The table we put together listed the outward shift of the neighbours and gap between filled and empty levels of 9 point defects in crystals that contain oxygen, all calculated with r2SCAN in the unnamed code.

| crystal | crystal structure | defect | mean outward shift of neighbours (Å) | gap between filled and empty levels (eV) |
|---|---|---|---|---|
| Zn3CdO4 | P3m1 | Zn-on-Cd antisite (site 2 of 2), cell of 48 atoms | −0.19 | 0.59 |
| Na2LiRh3O6 | C2/m | Na vacancy, cell of 35 atoms | 0.03 | 0.00 |
| LiCr3O8 | Pnnm | Cr vacancy (4-fold site), cell of 47 atoms | −0.15 | 0.07 |
| LiCrSi2O6 | C2/c | Si-on-Cr antisite, cell of 40 atoms | −0.19 | 0.08 |
| VSeO4 | P2_1/c | O vacancy (next to 1 Se and 2 V), cell of 47 atoms | −0.03 | 0.89 |
| Sr2HfTiO6 | I4/m | Ti vacancy, cell of 39 atoms | 0.08 | 0.00 |
| MgZnSiO4 | Imma | Zn vacancy, cell of 27 atoms | 0.09 | 0.00 |
| MgGaInO4 | R3m | In-on-Ga antisite, cell of 28 atoms | 0.13 | 2.63 |
| AgAuO | Cmme | Au-on-Ag antisite, cell of 24 atoms | −0.10 | 0.79 |

Here outward shift of the neighbours did not follow gap between filled and empty levels in either direction in any clear way.